## Change in volume per atom and density of states near the Fermi level of point defects in crystals that contain niobium

For 6 point defects in crystals that contain niobium, change in volume per atom and density of states near the Fermi level were calculated with PBEsol, using Quantum ESPRESSO.

```
crystal    crystal structure                      defect  change in volume (%)  DOS within 0.4 eV of the Fermi level (states/eV per atom)
Nb2AsP                    Cm                    5.56% Hf                   0.7                                                       0.30
Sr2TiNbO6             P4/mmm                     16.7% N                   0.4                                                       0.04
TaNb3N4                 Fmm2                     12.5% B                   1.8                                                       0.34
HfNbN2                 P-6m2  Zr-doped, cell of 36 atoms                   0.1                                                       0.35
Nb2N                   P-31m                    16.7% Ta                  -0.1                                                       0.41
NbCr2            cubic Laves   V-doped, cell of 24 atoms                  -1.2                                                       1.15
```

TaNb3N4 with 12.5% B has the largest change in volume per atom in the table, 1.8 %, and V-doped NbCr2 the smallest, -1.2 %. The density of states near the Fermi level and the change in volume per atom tend to move in opposite directions: a higher density of states near the Fermi level mostly comes with a smaller change in volume per atom. The trend fails for TaNb3N4 with 12.5% B against Sr2TiNbO6 with 16.7% N. Density of states near the Fermi level: 0.34 states/eV per atom and 0.04 states/eV per atom. Change in volume per atom: 1.8 % and 0.4 %. So TaNb3N4 with 12.5% B has the higher density of states near the Fermi level, yet its change in volume per atom is larger.